This table lists the volume per atom, density and minimum direct gap of 8 crystals that contain calcium, calculated with PBEsol+U in SIESTA. The mean atomic mass is taken from the formula rather than from the calculations.

| crystal | volume per atom (Å³) | density (g/cm³) | minimum direct gap (eV) | mean atomic mass (u) |
|---|---|---|---|---|
| CaTiAl2O6 (I-42m) | 9.562 | 4.1 | 1.6 | 24 |
| CaCo2Se4 (spinel) | 21.575 | 5.2 | 1.3 | 68 |
| BaCaTi2O6 (P4/mmm) | 12.168 | 5.0 | 2.3 | 37 |
| CaTiO3 (R3m) | 11.599 | 3.9 | 2.9 | 27 |
| CaCu2O2 (I4_1/amd) | 12.778 | 5.2 | 1.8 | 40 |
| BaCaZrTiO6 (F-43m) | 13.190 | 5.2 | 2.6 | 41 |
| Ca2TiSnO6 (P4mm) | 12.749 | 4.5 | 3.0 | 34 |
| BaCaTi2O6 (Amm2) | 12.192 | 5.0 | 2.4 | 37 |

On the whole, a higher mean atomic mass goes along with a larger volume per atom in this table. Not every pair fits. The mean atomic mass of BaCaTi2O6 (P4/mmm) is higher than that of Ca2TiSnO6 (37 u against 34 u), and still the volume per atom of BaCaTi2O6 (P4/mmm) is smaller (12.168 Å³ against 12.749 Å³).